Using VASP at the PBEsol level, we have calculated the elastic constant C33 and longitudinal speed of sound of 13 crystals of space group P3m1 that contain sulfur. The results are collected in the table below.

| crystal | C33 (GPa) | longitudinal speed of sound (km/s) |
|---|---|---|
| BeHgS2 | 182.89 | 4.291 |
| Zn3BeSeS3 | 161.65 | 5.502 |
| CuInS2 | 139.86 | 4.506 |
| Zn3HgSe2S2 | 122.65 | 4.175 |
| MgZn2SeS2 | 117.37 | 5.055 |
| Mg2Zn2TeS3 | 106.48 | 4.812 |
| ZnCd2SeS2 | 106.42 | 4.226 |
| ZnHgTeS | 101.49 | 3.206 |
| Cd2Hg2SeS3 | 90.10 | 3.519 |
| Cd5HgSe3S3 | 88.77 | 3.693 |
| Mg2HgSeS2 | 84.95 | 4.138 |
| Cd3Hg3Se5S | 83.73 | 3.268 |
| Mg3Te2S | 70.59 | 4.140 |

A higher elastic constant C33 is, for the most part, accompanied by a higher longitudinal speed of sound. Comparing ZnHgTeS with Mg3Te2S illustrates a departure from the trend. With an elastic constant C33 of 101.49 GPa against 70.59 GPa, ZnHgTeS might be expected to follow the pattern, yet its longitudinal speed of sound of 3.206 km/s is lower than the 4.140 km/s found for Mg3Te2S. A mean elastic constant C33 of 92.25 GPa is obtained for the 4 crystals that contain cadmium, as opposed to 120.88 GPa for the rest of the set.